Computed values of Young's modulus, lattice parameter a and Poisson's ratio for crystals of space group Pm that contain phosphorus

In the table that follows, 6 crystals of space group Pm that contain phosphorus are listed together with their Young's modulus, lattice parameter a and Poisson's ratio, as calculated with SevenNet-0+D3(BJ) in SevenNet.

| crystal | Young's modulus (GPa) | a (Å) | Poisson's ratio |
|---|---|---|---|
| Al3GaB2P6 | 95.08 | 6.40 | 0.34 |
| AlGaBP3 | 94.04 | 6.38 | 0.34 |
| AlGa3B2P6 | 91.63 | 6.36 | 0.34 |
| Ga2BP3 | 89.24 | 6.33 | 0.34 |
| Sb2AsPO8 | 48.11 | 4.75 | 0.27 |
| Na2AsPH8O10 | 41.58 | 5.40 | 0.31 |

A tendency is seen for the lattice parameter a to increase with the Young's modulus: crystals with a higher Young's modulus mostly show a larger lattice parameter a. Comparison of Sb2AsPO8 with Na2AsPH8O10 shows a departure from this pattern. The Young's modulus of Sb2AsPO8 is higher (48.11 GPa compared with 41.58 GPa), whereas its lattice parameter a is smaller (4.75 Å compared with 5.40 Å). The 3 crystals that contain aluminium have a mean lattice parameter a of 6.38 Å, while the mean for the remaining crystals is 5.49 Å.